**Table of Fermi velocity, density and volume per atom for crystals that contain lutetium**

This table gives the Fermi velocity, density and volume per atom of 7 crystals that contain lutetium. The values are results of calculations with optB88-vdW in SIESTA. The mean atomic mass is not a result of the calculations. It follows directly from the formula.

| crystal | mean Fermi velocity (×10⁵ m/s) | density (g/cm³) | volume per atom (Å³) | mean atomic mass (u) |
|---|---|---|---|---|
| LuMg (CsCl type) | 3.5 | 6.61 | 25.0 | 100 |
| LuZn (CsCl type) | 3.9 | 9.74 | 20.5 | 120 |
| LuCd (CsCl type) | 4.4 | 9.97 | 23.9 | 144 |
| LuHg (CsCl type) | 5.0 | 13.49 | 23.1 | 188 |
| LuCdSn (half-Heusler) | 5.9 | 8.31 | 27.1 | 135 |
| LuHgSn (half-Heusler) | 5.9 | 10.20 | 26.8 | 165 |
| LuZnSn (half-Heusler) | 6.0 | 8.56 | 23.2 | 120 |

Crystals with a higher mean atomic mass tend to have a higher density as well. The rule is not strict. Not every pair follows this. LuCdSn has a mean atomic mass of 135 u, and LuZn one of 120 u. The density of LuCdSn is lower, however, at 8.31 g/cm³ compared with 9.74 g/cm³.

Density depends on two quantities: mean atomic mass and volume per atom. LuCdSn has the heavier atoms. However, they take up more room (27.1 Å³ against 20.5 Å³). This is why LuCdSn is less dense than LuZn. The density reaches its maximum for LuHg and its minimum for LuMg. The two values are 13.49 g/cm³ and 6.61 g/cm³.